### Calculated effective electron mass, minimum direct gap and effective hole mass of crystals of three elements

This table covers 11 crystals of three elements. The columns give effective electron mass, minimum direct gap and effective hole mass, calculated with r2SCAN in VASP.

```json
[
  {"crystal": "Sr3Ti2O7", "structure": "I4/mmm", "electron mass (mₑ)": 0.636, "minimum direct gap (eV)": 2.651, "hole mass (mₑ)": 1.40},
  {"crystal": "Na2TaO3", "structure": "C2/m", "electron mass (mₑ)": 2.152, "minimum direct gap (eV)": 1.204, "hole mass (mₑ)": 1.83},
  {"crystal": "WMoO6", "structure": "P4/nmm", "electron mass (mₑ)": 0.258, "minimum direct gap (eV)": 0.470, "hole mass (mₑ)": 1.56},
  {"crystal": "Na3LiI4", "structure": "P-43m", "electron mass (mₑ)": 0.362, "minimum direct gap (eV)": 4.505, "hole mass (mₑ)": 1.37},
  {"crystal": "Y2Te2O", "structure": "P-6m2", "electron mass (mₑ)": 0.539, "minimum direct gap (eV)": 1.306, "hole mass (mₑ)": 0.56},
  {"crystal": "LuAl3O6", "structure": "R3", "electron mass (mₑ)": 0.421, "minimum direct gap (eV)": 5.967, "hole mass (mₑ)": 2.40},
  {"crystal": "Al3As2P", "structure": "P3m1", "electron mass (mₑ)": 0.324, "minimum direct gap (eV)": 2.745, "hole mass (mₑ)": 0.30},
  {"crystal": "ZrHf2O6", "structure": "P-3m1", "electron mass (mₑ)": 1.124, "minimum direct gap (eV)": 4.195, "hole mass (mₑ)": 0.71},
  {"crystal": "LiInSe2", "structure": "I-42d", "electron mass (mₑ)": 0.251, "minimum direct gap (eV)": 2.136, "hole mass (mₑ)": 0.49},
  {"crystal": "LiTaO3", "structure": "Fd-3m", "electron mass (mₑ)": 0.700, "minimum direct gap (eV)": 3.630, "hole mass (mₑ)": 1.31},
  {"crystal": "Zn2As2O7", "structure": "C2/m", "electron mass (mₑ)": 0.306, "minimum direct gap (eV)": 3.122, "hole mass (mₑ)": 1.58}
]
```

Sorting by minimum direct gap gives no clear order in the effective electron mass. LuAl3O6 has the largest minimum direct gap in the table, 5.967 eV. The smallest minimum direct gap belongs to WMoO6, with 0.470 eV.